Calculated volume per atom, formation energy and net spin moment per atom of crystals of four elements

Each row of the table is one of 6 crystals of four elements. The columns give volume per atom, formation energy and net spin moment per atom, calculated with PBE+D3(BJ) and the program VASP.

| crystal | volume per atom (Å³) | formation energy (eV/atom) | net moment per atom (μB) |
|---|---|---|---|
| VW3Se2S6 (P3m1) | 17.72 | -0.8541 | 0.06 |
| VW3SeS7 (P3m1) | 17.50 | -0.9197 | 0.07 |
| VW3Te2Se6 (P3m1) | 20.76 | -0.4476 | 0.07 |
| VMoTe2Se2 (P3m1) | 21.75 | -0.4681 | 0.14 |
| Ni2PBr2Cl (Pmm2) | 20.17 | -0.3608 | 0.21 |
| VBi2SbI2 (P-6m2) | 28.42 | 0.1029 | 0.40 |

Compare any two crystals in the table. In most cases, the one with the higher formation energy also has the larger volume per atom. Ni2PBr2Cl and VMoTe2Se2 run against this tendency. Although Ni2PBr2Cl has the higher formation energy (-0.3608 eV/atom, compared with -0.4681 eV/atom for VMoTe2Se2), its volume per atom of 20.17 Å³ is smaller than the 21.75 Å³ of VMoTe2Se2.